Crystals of two elements: density and volume per atom

The table lists the density and volume per atom of 12 crystals of two elements, calculated with PBE in VASP 6.6.1.

| crystal | structure | density (g/cm³) | volume per atom (Å³) |
|---|---|---|---|
| Zr3B | Cu3Au type | 6.6 | 17.9 |
| ZnS3 | Fm-3m | 4.2 | 16.0 |
| Tl3H2 | R-3m | 9.3 | 22.0 |
| InSb | Pmmn | 6.8 | 28.7 |
| Hf2Pb | P4/nmm | 13.0 | 24.0 |
| GeSe | R3m | 5.3 | 23.6 |
| NaI | wurtzite | 2.7 | 45.9 |
| Si2Ge | Cmcm | 4.1 | 17.4 |
| NbAg4 | Im-3m | 7.3 | 23.8 |
| MoBr3 | Fmmm | 6.6 | 21.1 |
| CuGe6 | Im-3m | 4.7 | 25.4 |
| Mo3Te | Cu3Au type | 10.1 | 17.1 |

The volume per atom does not follow the density in any clear way here. To obtain the density in g/cm³, take the mean atomic mass in u, divide by the volume per atom in Å³ and multiply by 1.6605. NaI has the largest volume per atom, 45.9 Å³, and ZnS3 the smallest, 16.0 Å³.